Density of states near the Fermi level and change in volume per atom of point defects in crystals that contain germanium

We calculated the density of states near the Fermi level and change in volume per atom of 11 point defects in crystals that contain germanium with PBE, using VASP 6.6.1, and collect the values below.

| crystal | crystal structure | defect | DOS within 0.4 eV of the Fermi level (states/eV per atom) | change in volume (%) |
|---|---|---|---|---|
| Hf4Co7Ge6 | Im-3m | 12.5% Zr | 0.50 | 0.2 |
| NiPtGe | Pmmn | 25% Cu | 0.46 | 1.3 |
| Ta5Ge3 | I4/mcm | 16.7% As | 0.45 | -0.1 |
| TiSiGe | F222 | 25% Nb | 0.31 | 0.6 |
| Pd2SiGe | Pmn2_1 | 25% Ga | 0.28 | -0.5 |
| Pt2Ge | P-62m | Ga-doped, cell of 27 atoms | 0.28 | 0.0 |
| Pt4Si3Ge | Pm | 8.33% Zn | 0.24 | -0.1 |
| Ge3Sn | P3m1 | 25% P | 0.24 | -3.4 |
| Si2GeSnC2 | P3m1 | 25% Ga | 0.13 | -0.3 |
| Si2Ge3Sn | P3m1 | Al-doped, cell of 24 atoms | 0.10 | -2.3 |
| Si4GeC3 | P-43m | As-doped, cell of 32 atoms | 0.05 | -0.6 |

At the top of the change in volume per atom range stands NiPtGe with 25% Cu with 1.3 %. At the bottom stands Ge3Sn with 25% P with -3.4 %. As the change in volume per atom grows, the density of states near the Fermi level tends to grow with it, though not in every case. Pt4Si3Ge with 8.33% Zn and Pd2SiGe with 25% Ga go against this tendency. Pt4Si3Ge with 8.33% Zn has the larger change in volume per atom (-0.1 % against -0.5 %), yet its density of states near the Fermi level, 0.24 states/eV per atom, is lower than that of Pd2SiGe with 25% Ga, 0.28 states/eV per atom. Among the 3 crystals that contain tin, the change in volume per atom averages -2.0 %. Outside this group the average is 0.1 %.